### A comparison of ionisation energy, electron affinity and minimum direct gap across films with (101) faces

For 12 films with (101) faces, the ionisation energy, electron affinity and minimum direct gap were calculated with PBEsol using VASP 6.6.1, and the results are gathered in the following table.

| crystal | crystal structure | film | ionisation energy (eV) | electron affinity (eV) | minimum direct gap (eV) |
|---|---|---|---|---|---|
| LaSbTe(101) | P4/nmm | 7.9 Å | 4.96 | 4.7 | 0.303 |
| PtS(101) | P4_2/mmc | 15.1 Å | 5.41 | 5.0 | 0.459 |
| BaZn2As2(101) | – | 8 Å, As at the surface | 4.48 | 3.9 | 0.657 |
| BiAsTeO2(101) | – | 8 Å, As at the surface | 5.33 | 4.6 | 0.846 |
| LaZnPO(101) | P4/nmm | 7.3 Å | 2.91 | 1.8 | 1.085 |
| LiMgN(101) | P4_2/mmc | 8.6 Å | 3.25 | 2.1 | 1.162 |
| NaInTe2(101) | I4/mcm | 5.4 Å | 4.30 | 3.1 | 1.510 |
| ZnGa2TeS3(101) | – | 9 Å, Te at the surface | 5.44 | 3.9 | 1.522 |
| TiO2(101) | P4_2/mnm | 9.9 Å | 6.75 | 4.6 | 2.113 |
| ScVO4(101) | I4_1/a | 8.8 Å | 6.55 | 3.9 | 2.722 |
| HfO2(101) | P4_2/nmc | 14.6 Å | 6.82 | 2.7 | 4.296 |
| SrCaF4(101) | P4/mmm | 12.9 Å | 7.77 | 1.3 | 6.518 |

The largest minimum direct gap in the table is found for SrCaF4(101), namely 6.518 eV, and the smallest for LaSbTe(101), namely 0.303 eV. There is a general tendency for the minimum direct gap to increase along with the ionisation energy: a higher ionisation energy usually goes together with a larger minimum direct gap. The comparison between LaSbTe(101) and LaZnPO(101) does not fit this picture. The ionisation energy of LaSbTe(101) is 4.96 eV, higher than the 2.91 eV of LaZnPO(101), but the minimum direct gap of LaSbTe(101) is smaller, at 0.303 eV compared with 1.085 eV. Another case runs against the trend. Although the ionisation energy of PtS(101) is higher than that of LiMgN(101) (5.41 eV versus 3.25 eV), the minimum direct gap of PtS(101) is smaller, at 0.459 eV compared with 1.162 eV.